This table collects substitution energy, change in volume per atom, density of states near the Fermi level and distance to the site's neighbours for 11 bismuth-doped crystals that contain carbon, each calculated with PBEsol in the unnamed plane-wave code.

```
crystal     crystal structure                      defect  substitution energy (eV)  change in volume (%)  DOS within 0.4 eV of the Fermi level (states/eV per atom)  mean distance to neighbours (Å)
Hf2SiC                 Pmn2_1  Bi-doped, cell of 32 atoms                       1.0                   3.6                                                        0.5                            2.961
Si2Ge2SnC                  Cm  Bi-doped, cell of 36 atoms                       0.2                   0.7                                                        0.2                            2.695
Si3GeC2                Cmc2_1  Bi-doped, cell of 24 atoms                       1.7                   2.0                                                        0.1                            2.688
Si5Ge4C                   R3m  Bi-doped, cell of 30 atoms                       1.5                   3.2                                                        0.1                            2.661
Si4Ge3SnC2                 Cm  Bi-doped, cell of 30 atoms                       1.6                   2.4                                                        0.1                            2.615
Si3Ge2SnC2               P3m1  Bi-doped, cell of 32 atoms                       0.5                   3.9                                                        0.1                            2.552
Ta3CN2                    R32  Bi-doped, cell of 24 atoms                       6.0                   3.6                                                        0.3                            2.465
Nb2WCN2                  Amm2  Bi-doped, cell of 30 atoms                       6.6                   2.6                                                        0.2                            2.432
TiTaCN                    R3m  Bi-doped, cell of 28 atoms                       7.3                   3.7                                                        0.3                            2.340
HfTi3CN3                  R3m  Bi-doped, cell of 32 atoms                       8.1                   2.8                                                        0.3                            2.340
TaC                 rock salt  Bi-doped, cell of 54 atoms                       7.4                   1.6                                                        0.3                            2.321
```

Of all entries, Bi-doped HfTi3CN3 has the highest substitution energy (8.1 eV) and Bi-doped Si2Ge2SnC the lowest (0.2 eV). On the whole, distance to the site's neighbours runs against substitution energy: where the substitution energy is higher, the distance to the site's neighbours tends to be smaller. The trend does not hold for Bi-doped Si3GeC2 and Bi-doped Si3Ge2SnC2. Although the substitution energy of Bi-doped Si3GeC2 is higher (1.7 eV versus 0.5 eV), its distance to the site's neighbours is larger (2.688 Å versus 2.552 Å). A mean substitution energy of 1.1 eV holds for the 6 crystals that contain silicon, against 7.1 eV for the rest. These are neutral defects, and their energies take the pure elements as the source and sink of atoms.